# Estimated Vickers hardness and Poisson's ratio for a set of crystals that contain carbon

The table lists 12 crystals that contain carbon with their estimated Vickers hardness and Poisson's ratio. All values were calculated with r2SCAN in GPAW.

```
crystal    structure  estimated Vickers hardness (GPa)  Poisson's ratio
SnC      zinc blende                                14           0.2219
SnC           P6_3mc                                14           0.2194
Ge7C           P-43m                                 9           0.2163
Si2Ge5C        P-42m                                10           0.2124
Si7C           P-43m                                12           0.2082
Si3Ge2C       Cmc2_1                                13           0.1982
Si2SnC3       P6_3mc                                22           0.1954
Ge5C3          P-43m                                16           0.1925
GeSiC2          P3m1                                27           0.1720
SiC         wurtzite                                30           0.1593
SiC      zinc blende                                30           0.1563
Si3C5          P-43m                                35           0.1471
```

The Poisson's ratio is highest for SnC (zinc blende) (0.2219) and lowest for Si3C5 (0.1471). In most cases, a crystal with a higher estimated Vickers hardness has a lower Poisson's ratio. This is a tendency, not a law.

Compare SnC (zinc blende) and Si2Ge5C: estimated Vickers hardness 14 GPa and 10 GPa, Poisson's ratio 0.2219 and 0.2124. Here the crystal with the higher estimated Vickers hardness has the higher Poisson's ratio, against the trend. Of the crystals here, 8 contain silicon. For them the mean Poisson's ratio is 0.1811, against 0.2125 for the others.